Crystals of space group Fm-3m: mean nearest-neighbour distance and density of states near the Fermi level

The table lists the mean nearest-neighbour distance and density of states near the Fermi level of 10 crystals of space group Fm-3m. All values were calculated with rev-vdW-DF2 in VASP.

```
crystal    mean nearest-neighbour distance (Å)  DOS within 0.2 eV of the Fermi level (states/eV per atom)
CuAg7                                   2.8624                                                       0.29
Sc6In2O                                 2.4195                                                       1.10
Sc6Ga2O                                 2.3713                                                       1.04
TiZn3                                   2.6661                                                       0.50
Sc6Al2O                                 2.3885                                                       1.01
Ba2CaOsO6                               2.1732                                                       0.52
Ba2ZnOsO6                               2.1484                                                       0.49
CuPt7                                   2.7673                                                       1.24
CuAu7                                   2.8820                                                       0.31
Ba2CdOsO6                               2.1715                                                       0.51
```

The largest mean nearest-neighbour distance in the table belonged to CuAu7 (2.8820 Å), the smallest to Ba2ZnOsO6 (2.1484 Å). The table showed no evident trend linking the density of states near the Fermi level to the mean nearest-neighbour distance. The series Sc6Al2O 2.3885 Å, Sc6Ga2O 2.3713 Å, Sc6In2O 2.4195 Å differed in only one element, taken from successive rows of one group, yet its mean nearest-neighbour distance followed no single direction.